For 21 crystals that contain indium, the density and volume per atom were calculated with PBEsol, using VASP 6.6.1. The results are given in the following table. Unlike the other columns, the mean atomic mass was not calculated but derived from the formula.

\begin{tabular}{lrrrr}
\hline
crystal & structure & mean atomic mass (u) & density (g/cm³) & volume per atom (Å³) \\
\hline
In2CuAgAu & P3m1 & 120 & 10.42 & 19.052 \\
Sc5GaInN7 & Cm & 36 & 5.39 & 11.166 \\
MgNb6In & P-4m2 & 87 & 8.04 & 17.980 \\
AlIn2Sb3 & I-4m2 & 104 & 5.25 & 32.755 \\
InB2N3 & Cmc2\_1 & 30 & 6.05 & 8.159 \\
InS & NiAs type & 73 & 5.58 & 21.869 \\
Al5In2Sb2As5 & R3m & 70 & 4.49 & 25.974 \\
Mg10InPb & P-62m & 47 & 3.42 & 22.882 \\
In8AsP7 & Cm & 76 & 4.85 & 25.885 \\
InAlN2 & C2 & 42 & 5.74 & 12.288 \\
In5Sb3N2 & R3m & 97 & 6.19 & 25.940 \\
Ca3In2Sb4 & Pnnm & 93 & 5.16 & 29.927 \\
Ti3InC & Pm-3m & 54 & 6.06 & 14.815 \\
In4Te & P-42\_1c & 117 & 7.03 & 27.724 \\
In4SbAsN2 & Pmm2 & 85 & 6.37 & 22.274 \\
In4As3P & I-42m & 89 & 5.40 & 27.503 \\
Al3InN4 & Pm-3m & 31 & 5.44 & 9.611 \\
ZnAlInTe2S2 & C2 & 75 & 4.65 & 26.842 \\
InAgW2O8 & P2/c & 60 & 7.97 & 12.476 \\
GaInCo6N2 & P4/mmm & 57 & 8.99 & 10.456 \\
LiInS2 & I-42d & 46 & 3.45 & 22.396 \\
\hline
\end{tabular}

The volume per atom ranges from 8.159 Å³ for InB2N3 to 32.755 Å³ for AlIn2Sb3. The data show that a larger volume per atom is usually found alongside a higher mean atomic mass. An exception is found in In2CuAgAu and ZnAlInTe2S2: the mean atomic mass of In2CuAgAu is higher (120 u against 75 u), but its volume per atom of 19.052 Å³ is smaller than the 26.842 Å³ of ZnAlInTe2S2. Of the crystals listed, 5 contain antimony. Their mean volume per atom is 27.374 Å³, while that of the others is 18.194 Å³. Not all of these crystals are known to be obtainable. Such calculations cannot decide this, and some exist only in calculation.